The table lists the effective hole mass and formation energy of 9 crystals of space group R32. All values were calculated with PBEsol in Quantum ESPRESSO 7.5.

\begin{tabular}{lrr}
\hline
crystal & hole mass (mₑ) & formation energy (eV/atom) \\
\hline
Y2TiSnO6 & 2.484 & -2.715 \\
ScInO3 & 1.366 & -2.591 \\
KZn2BO3F2 & 2.007 & -2.166 \\
CaSc2ZrO6 & 0.793 & -3.349 \\
YAl2InO6 & 0.751 & -2.846 \\
Sc3BiO6 & 6.476 & -2.990 \\
Y2TiPbO6 & 4.364 & -2.719 \\
BaTiAl2O6 & 0.992 & -2.775 \\
YSc3B4O12 & 2.355 & -3.119 \\
\hline
\end{tabular}

KZn2BO3F2 has the highest formation energy in the table, -2.166 eV/atom. The lowest formation energy belongs to CaSc2ZrO6, with -3.349 eV/atom. In this table, knowing the effective hole mass does not tell us much about the formation energy. Take the 4 crystals that contain scandium. Their formation energy is -3.012 eV/atom on average. The remaining crystals average -2.644 eV/atom.